### Computed mean nearest-neighbour distance and lattice parameter c for crystals of space group P6_422 that contain silicon

Using PBEsol in GPAW, we calculated the mean nearest-neighbour distance and lattice parameter c of 6 crystals of space group P6_422 that contain silicon, and the results are listed below.

```
crystal	mean nearest-neighbour distance (Å)	c (Å)
WSi2	2.564	6.611
NbSi2	2.573	6.572
TaSi2	2.569	6.562
VSi2	2.477	6.334
CrSi2	2.458	6.327
SiO2	1.625	5.588
```

Of all entries, NbSi2 has the largest mean nearest-neighbour distance at 2.573 Å, and SiO2 has the smallest mean nearest-neighbour distance at 1.625 Å. A larger mean nearest-neighbour distance mostly comes with a larger lattice parameter c in this table, though not in every case. Exceptions exist. Take NbSi2: its mean nearest-neighbour distance, 2.573 Å, is larger than that of WSi2, 2.564 Å. Yet its lattice parameter c, 6.572 Å, is smaller than that of WSi2, 6.611 Å.